# Crystals that contain magnesium: calculated band gap and volume per atom

The band gap and volume per atom given here for 11 crystals that contain magnesium are results of PBEsol calculations run in Quantum ESPRESSO 7.5. The mean atomic mass follows from the chemical formula alone.

\begin{tabular}{lrrrr}
\hline
crystal & structure & band gap (eV) & volume per atom (Å³) & mean atomic mass (u) \\
\hline
Mg2ZnCoF8 & P-1 & 0.33 & 11.245 & 27 \\
MgCuF3 & cubic perovskite & 0.00 & 11.411 & 29 \\
LaMgScO4 & I4mm & 2.74 & 12.121 & 39 \\
SrMgF4 & P4/mmm & 5.72 & 12.944 & 31 \\
Mg3AsN & Pm-3m & 1.45 & 14.908 & 32 \\
MgCd4O5 & P6\_3mc & 0.00 & 15.406 & 55 \\
Mg3SbN & Pm-3m & 0.76 & 16.371 & 42 \\
Mg3GaP & Pm-3m & 0.00 & 22.680 & 35 \\
Mg6SbAsP2 & C2/m & 0.00 & 23.371 & 40 \\
Mg2PBr & P-6m2 & 0.78 & 24.275 & 40 \\
LiMgBi & half-Heusler & 0.46 & 25.694 & 80 \\
\hline
\end{tabular}

In general, the volume per atom is larger where the mean atomic mass is higher. An exception appears when MgCd4O5 is compared with Mg6SbAsP2. With a mean atomic mass of 55 u against 40 u, MgCd4O5 has the higher mean atomic mass, while its volume per atom (15.406 Å³) is smaller than that of Mg6SbAsP2 (23.371 Å³).

The mean volume per atom is 23.442 Å³ for the 3 crystals that contain phosphorus and 15.012 Å³ for the others. Among these crystals, the volume per atom is largest for LiMgBi (25.694 Å³) and smallest for Mg2ZnCoF8 (11.245 Å³).